Calculated maximum gap near the Fermi level, change in volume per atom and distance to the site's neighbours for point defects in crystals that contain thallium

The maximum gap near the Fermi level, change in volume per atom and distance to the site's neighbours tabulated here were calculated for 6 point defects in crystals that contain thallium. The calculations used PBEsol and were run in VASP 6.6.1.

```
crystal,crystal structure,defect,max. gap near the Fermi level (eV),change in volume (%),mean distance to neighbours (Å)
TlBiTeSe,R3m,"As-doped, cell of 28 atoms",0.267,-3.1,3.06
TlBiSe2,R-3m,"Mg-doped, cell of 28 atoms",0.286,-3.1,2.81
VTl3S4,I-43m,"N-doped, cell of 32 atoms",1.546,-2.6,1.65
Tl3AsS3,R3m,"P-doped, +1.6% biaxial strain in the (0001) plane, cell of 28 atoms",0.753,-0.9,2.12
TlPbI3,Cmcm,"Bi-doped, cell of 30 atoms",1.723,0.4,3.15
Tl2SiF6,Fm-3m,"Pb-doped, cell of 36 atoms",3.931,2.9,2.99
```

The change in volume per atom and the maximum gap near the Fermi level broadly rise together: entries whose change in volume per atom is larger mostly have a maximum gap near the Fermi level that is larger too. P-doped Tl3AsS3 and N-doped VTl3S4 illustrate an exception: the change in volume per atom of P-doped Tl3AsS3 (-0.9 %) is larger than that of N-doped VTl3S4 (-2.6 %), but the maximum gap near the Fermi level of P-doped Tl3AsS3 (0.753 eV) is smaller than that of N-doped VTl3S4 (1.546 eV). The largest maximum gap near the Fermi level in the table belongs to Pb-doped Tl2SiF6 (3.931 eV). The smallest maximum gap near the Fermi level belongs to As-doped TlBiTeSe (0.267 eV).